# Data set: Drude plasma energy and lattice parameter a of crystals of space group P-6m2 that contain nitrogen

This data set lists the Drude plasma energy and lattice parameter a of 14 crystals of space group P-6m2 that contain nitrogen, all calculated with r2SCAN in the unnamed plane-wave code. Whether every crystal in this set can be made is not something these calculations reveal, and some of the structures exist only on paper.

| crystal | Drude plasma energy (eV) | a (Å) |
|---|---|---|
| Ta2WCN2 | 1.79 | 2.937 |
| TiNb2N3 | 2.70 | 2.936 |
| TaVN2 | 2.73 | 2.853 |
| Ta2NbCN2 | 3.94 | 2.978 |
| TaNb2CN2 | 3.97 | 2.981 |
| Nb2MoN3 | 4.03 | 2.932 |
| TiNb2CN2 | 4.12 | 2.972 |
| ZrNbN2 | 4.16 | 3.060 |
| HfTiN2 | 4.19 | 3.048 |
| NbRuN2 | 4.28 | 2.941 |
| Ti2CN | 4.30 | 3.541 |
| TiTaN2 | 4.34 | 2.947 |
| TiTa2CN2 | 4.43 | 2.964 |
| TaMoN2 | 5.32 | 2.907 |

Of all entries, TaMoN2 has the highest Drude plasma energy, at 5.32 eV, while Ta2WCN2 has the lowest Drude plasma energy, at 1.79 eV. There is no evident connection between the Drude plasma energy and the lattice parameter a of the crystals listed here.